### Change in volume per atom and distance to the site's neighbours of point defects in crystals that contain zinc

This table covers 17 point defects in crystals that contain zinc. For each one it gives the change in volume per atom and distance to the site's neighbours. We calculated these with PET-OMat-S, using UPET.

| crystal | crystal structure | defect | change in volume (%) | mean distance to neighbours (Å) |
|---|---|---|---|---|
| ZnO | wurtzite | 5.56% N | 0.1 | 1.95 |
| Zn5CdO6 | P3m1 | Cu-doped, cell of 36 atoms | −0.2 | 2.00 |
| MgZn2O3 | Imm2 | 25% Mn | 2.2 | 2.08 |
| ZnSnF6 | Pm | Pb-doped, cell of 32 atoms | 2.0 | 2.14 |
| Zn6TeS5 | P3m1 | Cu-doped, cell of 36 atoms | −1.0 | 2.34 |
| InGaZnO4 | R3m | Ca-doped, cell of 28 atoms | 1.1 | 2.34 |
| BaZnCuAs2 | I-4m2 | 11.1% Ni | −0.8 | 2.36 |
| Zn4CdSe5 | R3m | P-doped, cell of 30 atoms | −0.7 | 2.44 |
| ZnCd3Se2S2 | P3m1 | Ga-doped, cell of 32 atoms | 0.9 | 2.54 |
| ZnSnAs2 | I-42d | Cd-doped, cell of 32 atoms | 1.5 | 2.65 |
| ZnCdSi2As4 | I-4 | Hg-doped, cell of 64 atoms | 0.7 | 2.66 |
| Zn3Ni3Au2 | P-4m2 | 25% Li | −2.1 | 2.67 |
| MgZnSe2 | P4/mmm | As-doped, cell of 32 atoms | 0.2 | 2.68 |
| ZnTe | P6_422 | Ga-doped, cell of 24 atoms | 0.9 | 2.77 |
| MgZnCd2Te4 | I-4 | 12.5% Bi | 1.3 | 2.83 |
| Zn4TeSe2S | Pmm2 | I-doped, cell of 32 atoms | 1.0 | 2.84 |
| Zn2Sn2Sb3As | C2 | Pb-doped, cell of 32 atoms | 0.5 | 2.90 |

The change in volume per atom does not tell us much about the distance to the site's neighbours in this table. There is no clear pattern.